Calculated lattice parameter a and band gap of 6 crystals of space group Pmc2_1 that contain sulfur are given below. Method: rev-vdW-DF2. Program: VASP.

| crystal | a (Å) | band gap (eV) |
|---|---|---|
| AuBS2 | 3.06 | 0.00 |
| AgBS2 | 3.13 | 0.00 |
| GeSnTeS | 4.02 | 0.22 |
| Mo2Te3S | 3.44 | 0.61 |
| Sb4Se3S3 | 3.95 | 0.85 |
| SrGeS2 | 4.08 | 0.86 |

SrGeS2 has the largest lattice parameter a in the table (4.08 Å), AuBS2 the smallest (3.06 Å). As a tendency, lattice parameter a is larger in crystals whose band gap is larger. The tendency does not hold for Mo2Te3S and GeSnTeS. Although the band gap of Mo2Te3S (0.61 eV) is larger than that of GeSnTeS (0.22 eV), its lattice parameter a (3.44 Å) is smaller than that of GeSnTeS (4.02 Å).